Calculated estimated Vickers hardness, elastic constant C11, elastic constant C33 and elastic constant C13, crystals that contain arsenic

The table lists estimated Vickers hardness, elastic constant C11, elastic constant C33 and elastic constant C13 for 10 crystals that contain arsenic. We compute all values with PET-OMAD-S in UPET.

| crystal | estimated Vickers hardness (GPa) | C11 (GPa) | C33 (GPa) | C13 (GPa) |
|---|---|---|---|---|
| In4SbAs2P (P-42m) | 3.7 | 74.0 | 71.9 | 42 |
| Al3Sb2As (I-4m2) | 4.5 | 99.9 | 80.4 | 41 |
| In5As4P (R3m) | 3.9 | 96.5 | 102.2 | 31 |
| Al3GaSb2As2 (R3m) | 4.6 | 99.6 | 110.3 | 31 |
| Al6GaBAs8 (P-42m) | 6.4 | 111.8 | 111.7 | 51 |
| Al2GaAsP2 (I-4m2) | 6.1 | 140.1 | 112.4 | 58 |
| Al3In3As5P (P3m1) | 4.4 | 105.5 | 117.9 | 35 |
| AlGa2In3As6 (P31m) | 4.4 | 99.6 | 121.1 | 31 |
| Ga7As5P2 (R3m) | 5.8 | 127.1 | 136.0 | 33 |
| Al2AsN (P3m1) | 4.7 | 129.6 | 198.3 | 70 |

Al2AsN has the highest elastic constant C33 in the table, at 198.3 GPa, and In4SbAs2P the lowest, at 71.9 GPa. The elastic constant C11 and the elastic constant C33 tend to rise together here: a higher elastic constant C11 usually comes with a higher elastic constant C33.

Al6GaBAs8 and AlGa2In3As6 do not fit the tendency. With the higher elastic constant C11 (111.8 GPa against 99.6 GPa), Al6GaBAs8 still has the lower elastic constant C33 (111.7 GPa against 121.1 GPa). The comparison of Al2GaAsP2 with Ga7As5P2 yields a further exception. Here Al2GaAsP2 shows the higher elastic constant C11, 140.1 GPa against 127.1 GPa for Ga7As5P2, and still its elastic constant C33 is lower, namely 112.4 GPa rather than 136.0 GPa. Averaged over the 3 crystals that contain antimony, the elastic constant C33 is 87.5 GPa, against 128.5 GPa for the rest. Ga7As5P2 and Al2AsN have nearly the same elastic constant C11 (127.1 GPa and 129.6 GPa), but their elastic constant C33 differs clearly: 136.0 GPa against 198.3 GPa. Whether each of these crystals can actually be made does not follow from the calculations, and some are known only on paper.